Table of elastic constant C12 and minimum optical phonon frequency for crystals that contain yttrium

Calculated values of the elastic constant C12 and minimum optical phonon frequency for 13 crystals that contain yttrium are collected in the table. The calculations used PET-OMAD-S in UPET 0.3.1.

```
crystal	C12 (GPa)	min. optical phonon at Γ (cm⁻¹)
YSc2Al3N6 (P3m1)	130	94
YSc4In2N7 (R3m)	108	68
YSc2InN4 (I4/mmm)	91	142
KYCu10 (P6/mmm)	67	79
Y2Sc2InN5 (R3m)	103	87
YGaPb (half-Heusler)	44	93
YSc2InN4 (R3m)	108	102
Y2Se3 (R-3c)	54	55
Y5Bi3 (P6_3/mcm)	45	59
YSc3InN5 (R3m)	103	93
YAlN2 (R3m)	82	143
Y2Sc3GaN6 (R3)	160	90
YRu2Si2 (I4/mmm)	96	134
```

For these crystals, the minimum optical phonon frequency does not follow the elastic constant C12 in any clear way. Y2Sc3GaN6 has the highest elastic constant C12 in the table, 160 GPa, and YGaPb the lowest, 44 GPa. Averaged over the 7 crystals that contain scandium, the elastic constant C12 is 115 GPa, compared with 65 GPa for the rest.